**Computed mean nearest-neighbour distance, band gap and density for crystals of four elements**

What follows are the calculated mean nearest-neighbour distance, band gap and density of 11 crystals of four elements. The method was HSE06, and the program was the unnamed code. No calculation was needed for the mean atomic mass. The chemical formula fixes it. Not all of these crystals are known to be makeable. Calculations of this kind cannot settle that, and some exist only on paper.

| crystal | mean nearest-neighbour distance (Å) | band gap (eV) | mean atomic mass (u) | density (g/cm³) |
|---|---|---|---|---|
| TaMoSi2Ge2 (Amm2) | 2.6681 | 0.00 | 80 | 9.0 |
| WMoSi2Ge2 (Amm2) | 2.6104 | 0.00 | 80 | 9.5 |
| AlIn2AsP2 (Cm) | 2.4503 | 1.71 | 66 | 4.4 |
| ZnBeTeSe (P222_1) | 2.3830 | 2.43 | 70 | 5.1 |
| CoPtSiGe (Pmc2_1) | 2.3346 | 0.00 | 89 | 10.8 |
| CoNi2RuSi8 (R-3m) | 2.3168 | 0.00 | 42 | 5.3 |
| KInP2S7 (C2) | 2.2100 | 3.20 | 40 | 2.5 |
| Ba2LaRuO6 (R-3) | 2.1524 | 2.23 | 61 | 6.5 |
| Ca2Ti2S3O3 (Fmm2) | 2.1064 | 1.61 | 32 | 3.3 |
| Li6Si2SnF18 (P3) | 1.8129 | 8.67 | 21 | 3.3 |
| NaLiCO3 (P6_3/mmc) | 1.6589 | 4.78 | 15 | 2.1 |

The mean nearest-neighbour distance spans a range from 1.6589 Å for NaLiCO3 to 2.6681 Å for TaMoSi2Ge2. As a rule, the mean atomic mass is higher where the mean nearest-neighbour distance is larger.

The tendency does not hold for AlIn2AsP2 and CoPtSiGe. Of the two, AlIn2AsP2 has the larger mean nearest-neighbour distance, at 2.4503 Å compared with 2.3346 Å. But its mean atomic mass of 66 u is lower than the 89 u of CoPtSiGe. Take CoPtSiGe and CoNi2RuSi8. Their mean nearest-neighbour distance is almost equal, at 2.3346 Å and 2.3168 Å. Yet the mean atomic mass is 89 u for one and 42 u for the other.